## Density of states near the Fermi level and surface energy for films that contain niobium

This memo covers 10 films that contain niobium. Their density of states near the Fermi level and surface energy were calculated with VASP using r2SCAN, and the results are tabulated below.

```
crystal,crystal structure,film,DOS within 0.2 eV of the Fermi level (states/eV per atom),surface energy (J/m²)
NbS(11-20),WC type,4.9 Å,0.18,1.041
Nb3S4(0001),P6_3/m,6.7 Å,0.48,1.113
NbWO4(100),Cmmm,3.5 Å,0.54,1.471
ZrTiNbN3(010),Imm2,6.6 Å,0.36,1.478
Nb4O5(001),P4_2/nmc,9.6 Å,0.35,2.142
NbSi2(0001),P6_222,8.8 Å,0.74,2.379
Nb7Ru(100),I4/mmm,9.1 Å,0.94,2.383
Nb8Sn(100),I4/mmm,9.8 Å,1.13,2.615
NbW4(110),I4/mmm,6.7 Å,0.92,3.407
NbW2Mo3(100),C2/m,19.0 Å,0.58,3.891
```

The data suggest that the surface energy is generally higher for crystals with a higher density of states near the Fermi level. This does not hold for every pair. Nb7Ru(100) has the higher density of states near the Fermi level (0.94 states/eV per atom against 0.58 states/eV per atom for NbW2Mo3(100)), yet its surface energy is lower: 2.383 J/m² against 3.891 J/m². Another departure from the trend is seen with Nb3S4(0001) and Nb4O5(001). The density of states near the Fermi level of Nb3S4(0001) is higher than that of Nb4O5(001) (0.48 states/eV per atom against 0.35 states/eV per atom), but the surface energy of Nb3S4(0001) is lower, at 1.113 J/m² compared with 2.142 J/m². The highest density of states near the Fermi level belongs to Nb8Sn(100) (1.13 states/eV per atom) and the lowest to NbS(11-20) (0.18 states/eV per atom).